We have now calculated the density and volume per atom for 12 crystals that contain phosphorus, using PBE in VASP 6.6.1, and the results are collected in the table. Unlike the other columns, the mean atomic mass comes straight from the formula rather than from the calculations.

| crystal | density (g/cm³) | mean atomic mass (u) | volume per atom (Å³) |
|---|---|---|---|
| NbP2 (P4_2/nnm) | 4.2 | 51.6 | 20.54 |
| ReP2 (P-4m2) | 8.0 | 82.7 | 17.21 |
| Ga2InP3 (I4/mmm) | 5.1 | 57.9 | 18.71 |
| GaP2 (P4/mbm) | 3.9 | 43.9 | 18.54 |
| Ga2SbP3 (P6/mmm) | 4.9 | 59.0 | 19.84 |
| RbP2 (Pmmm) | 3.4 | 49.1 | 24.25 |
| RbP2 (fluorite) | 2.7 | 49.1 | 30.33 |
| MoP (WC type) | 7.1 | 63.5 | 14.78 |
| Al2Ga3P5 (P1) | 3.3 | 41.8 | 20.89 |
| ZnGeP2 (I-42d) | 4.0 | 50.0 | 20.50 |
| Li3Si5P (P6/mmm) | 1.5 | 21.4 | 22.97 |
| K3RuP (Pm-3m) | 1.8 | 49.9 | 45.65 |

As a rough rule here, the higher the density, the smaller the volume per atom. The trend does not hold for NbP2 compared with GaP2. With 4.2 g/cm³ against 3.9 g/cm³, NbP2 has the higher density, but its volume per atom of 20.54 Å³ is larger than that of GaP2, which is 18.54 Å³.

In NbP2 the atoms have more room than in GaP2, but they are also heavier on average, 51.6 u versus 43.9 u. Because density is mass divided by volume, this heavier mass is what makes NbP2 the denser one. At the top end of the volume per atom column is K3RuP (45.65 Å³), and at the bottom end is MoP (14.78 Å³).